## Data set: mean nearest-neighbour distance, maximum zone-centre phonon frequency without LO shift and minimum optical phonon frequency of crystals of space group P4/mmm that contain hydrogen

We calculate the mean nearest-neighbour distance, maximum zone-centre phonon frequency without LO shift and minimum optical phonon frequency of 10 crystals of space group P4/mmm that contain hydrogen with PBE, running Quantum ESPRESSO, and collect the results in this table.

| crystal | mean nearest-neighbour distance (Å) | max. phonon at Γ, no LO shift (cm⁻¹) | min. optical phonon at Γ (cm⁻¹) |
|---|---|---|---|
| Cs2HBr | 3.5688 | 449 | 24.16 |
| CsRbH2 | 3.1282 | 541 | 44.48 |
| RbKH2 | 2.9426 | 626 | 69.90 |
| RbLiH2 | 2.6970 | 890 | -567.64 |
| CdPbH4 | 2.2813 | 920 | -495.49 |
| BaSrH4 | 2.6121 | 956 | 90.88 |
| SiTeH2 | 1.9660 | 1194 | 43.89 |
| ScHF2 | 1.9922 | 1349 | 106.34 |
| SiH2Se | 1.8743 | 1356 | -31.85 |
| InHF2 | 1.9908 | 1734 | 50.85 |

The table's largest mean nearest-neighbour distance belongs to Cs2HBr (3.5688 Å), its smallest to SiH2Se (1.8743 Å). The mean nearest-neighbour distance and the maximum zone-centre phonon frequency without LO shift tend to move in opposite directions: a larger mean nearest-neighbour distance usually comes with a lower maximum zone-centre phonon frequency without LO shift. BaSrH4 and CdPbH4 run against this tendency: BaSrH4 has the larger mean nearest-neighbour distance (2.6121 Å against 2.2813 Å), yet its maximum zone-centre phonon frequency without LO shift is higher (956 cm⁻¹ against 920 cm⁻¹). With mean nearest-neighbour distances of 1.9660 Å and 1.9908 Å, SiTeH2 and InHF2 are almost alike in this respect. Their maximum zone-centre phonon frequencies without LO shift, 1194 cm⁻¹ and 1734 cm⁻¹, are not.

The phonon table lists imaginary frequencies as negative numbers. Any such entry means the structure is unstable in the form given.